**Crystals that contain selenium and their calculated density of states near the Fermi level and density**

For 8 crystals that contain selenium, the table reports density of states near the Fermi level and density as obtained from calculations with rev-vdW-DF2. These calculations were carried out in CP2K. Mean atomic masses are fixed by the composition. They do not depend on the calculations.

| crystal | DOS within 0.2 eV of the Fermi level (states/eV per atom) | density (g/cm³) | mean atomic mass (u) |
|---|---|---|---|
| Sc2GeTe3Se (R3m) | 1.0 | 4.88 | 89 |
| Zn2SeS (R-3m) | 0.2 | 5.61 | 60 |
| TaGaSe4 (P2/m) | 0.3 | 6.60 | 94 |
| ScTaTe2Se2 (P-6m2) | 1.0 | 6.71 | 107 |
| HfMoTe2Se2 (P2/m) | 0.7 | 7.43 | 115 |
| PdTeSe (P3m1) | 0.5 | 7.55 | 104 |
| TaPtSe4 (C2/m) | 0.5 | 8.37 | 115 |
| TaSe2 (R3m) | 0.8 | 8.43 | 113 |

The density ranges from 4.88 g/cm³ for Sc2GeTe3Se to 8.43 g/cm³ for TaSe2. Crystals with a higher density tend to have a higher mean atomic mass. The trend does not hold for TaSe2 relative to HfMoTe2Se2. The density is higher for TaSe2 (8.43 g/cm³) than for HfMoTe2Se2 (7.43 g/cm³). The mean atomic mass of TaSe2 (113 u) is nonetheless lower than that of HfMoTe2Se2 (115 u). Density equals mean atomic mass divided by volume per atom. For HfMoTe2Se2 the volume per atom is 25.598 Å³, compared with 22.246 Å³ for TaSe2. This larger volume outweighs the heavier atoms of HfMoTe2Se2. HfMoTe2Se2 is therefore the less dense crystal. The 4 crystals that contain tantalum have a mean density of 7.53 g/cm³. The remaining crystals average 6.37 g/cm³.

These calculations leave open whether each crystal can be prepared. A number of them exist only on paper.